**Distance to the site's neighbours and change in volume per atom for a set of chlorine-doped crystals that contain oxygen**

Below are 11 chlorine-doped crystals that contain oxygen with their distance to the site's neighbours and change in volume per atom, all calculated with HSE06 using the unnamed code.

```
crystal	crystal structure	defect	mean distance to neighbours (Å)	change in volume (%)
CaTiGeO5	C2/c	Cl-doped, cell of 32 atoms	2.1765	3.95
SrTiO3	I4/mcm	Cl-doped, cell of 40 atoms	2.3039	3.58
BaRuO3	P6_3/mmc	Cl-doped, cell of 30 atoms	2.3249	3.40
BaLa2PdO5	P4/mbm	Cl-doped, cell of 36 atoms	2.3314	3.82
Ba3TiTa2O9	P-3m1	Cl-doped, cell of 45 atoms	2.4027	2.79
Ba2LaRuO6	P-1	Cl-doped, cell of 40 atoms	2.4129	1.92
Sr2RuO4	I4/mmm	Cl-doped, cell of 35 atoms	2.4287	3.53
Zr4O	R-3	Cl-doped, cell of 30 atoms	2.4493	2.42
KNbO3	Amm2	Cl-doped, cell of 40 atoms	2.5261	2.57
La2CuO4	I4/mmm	Cl-doped, cell of 35 atoms	2.6900	2.85
Ba3SrTa2O9	P6_3/m	Cl-doped, cell of 30 atoms	3.0650	2.48
```

- As a tendency, the change in volume per atom is smaller where the distance to the site's neighbours is larger.
- The tendency does not hold for Cl-doped La2CuO4 against Cl-doped Ba2LaRuO6. With a distance to the site's neighbours of 2.6900 Å against 2.4129 Å, Cl-doped La2CuO4 still has a change in volume per atom of 2.85 %, which is larger than the 1.92 % of Cl-doped Ba2LaRuO6.
- The mean distance to the site's neighbours is 2.2944 Å among the 3 crystals that contain titanium and 2.5285 Å among the rest.
- At 3.0650 Å, the distance to the site's neighbours of Cl-doped Ba3SrTa2O9 is the largest. At 2.1765 Å, that of Cl-doped CaTiGeO5 is the smallest.